Crystals that contain oxygen and their net spin moments per atom

The table holds 6 crystals that contain oxygen. It lists their net spin moments per atom. CP2K was used to compute these with PBE. Before these calculations, the structures had been relaxed with PBEsol. The mean atomic mass does not come from the calculations. The formula fixes it.

| crystal | structure | mean atomic mass (u) | net moment per atom (μB) |
|---|---|---|---|
| VO2 | C2/m | 27.65 | 0.333 |
| ZnCdNi4O8 | I-4 | 38.61 | 0.286 |
| Li2VAlO4 | Pmmn | 19.48 | 0.250 |
| Ir2Pb2O5 | P4/mmm | 97.65 | 0.173 |
| SrCaHfIrO6 | I-4 | 59.44 | 0.094 |
| La2HfNiO6 | P4/mmm | 61.10 | 0.074 |

Of all crystals here, VO2 has the largest net spin moment per atom. Its value is 0.333 μB. The smallest net spin moment per atom is that of La2HfNiO6, at 0.074 μB. Crystals with a higher mean atomic mass mostly have a smaller net spin moment per atom. This is a tendency, not a strict rule. VO2 and Li2VAlO4 go against this tendency. VO2 has the higher mean atomic mass, 27.65 u against 19.48 u. Yet its net spin moment per atom is larger, 0.333 μB against 0.250 μB.